Crystals of space group Pmm2: mean nearest-neighbour distance and formation energy

Each row of the table is one of 16 crystals of space group Pmm2, and the columns give the mean nearest-neighbour distance and formation energy. All values come from calculations with PBE+D3(BJ), run in Quantum ESPRESSO 7.5.

| crystal | mean nearest-neighbour distance (Å) | formation energy (eV/atom) |
|---|---|---|
| MgZnI2Br2 | 2.555 | -1.190 |
| CdGeCl2O2 | 2.136 | -1.143 |
| SrCdAsCl | 2.889 | -1.122 |
| Al2Se2BrCl | 2.465 | -1.080 |
| AlB7N8 | 1.476 | -1.007 |
| SrCdAsBr | 2.848 | -0.968 |
| ZnCdI2Br2 | 2.610 | -0.923 |
| AlB3N4 | 1.499 | -0.844 |
| NaAuICl | 2.660 | -0.824 |
| CdHgI2Br2 | 2.720 | -0.754 |
| SrPbPI | 2.877 | -0.686 |
| GaB3PN3 | 1.552 | -0.353 |
| AlGaIn2N4 | 2.044 | -0.169 |
| Au2Hg6SO3 | 2.247 | -0.019 |
| AlGaP2N4 | 1.830 | 0.025 |
| SiGeSn2 | 2.560 | 0.117 |

In this table, the mean nearest-neighbour distance and the formation energy show no clear relation to each other. The formation energy ranges from -1.190 eV/atom for MgZnI2Br2 to 0.117 eV/atom for SiGeSn2. If the table is split into the 3 crystals that contain gallium and the rest, the mean formation energy is -0.166 eV/atom for the first group and -0.803 eV/atom for the second. ZnCdI2Br2 and SiGeSn2 are a useful pair to compare. Their mean nearest-neighbour distance is nearly equal, 2.610 Å and 2.560 Å, while the formation energy differs clearly, -0.923 eV/atom and 0.117 eV/atom.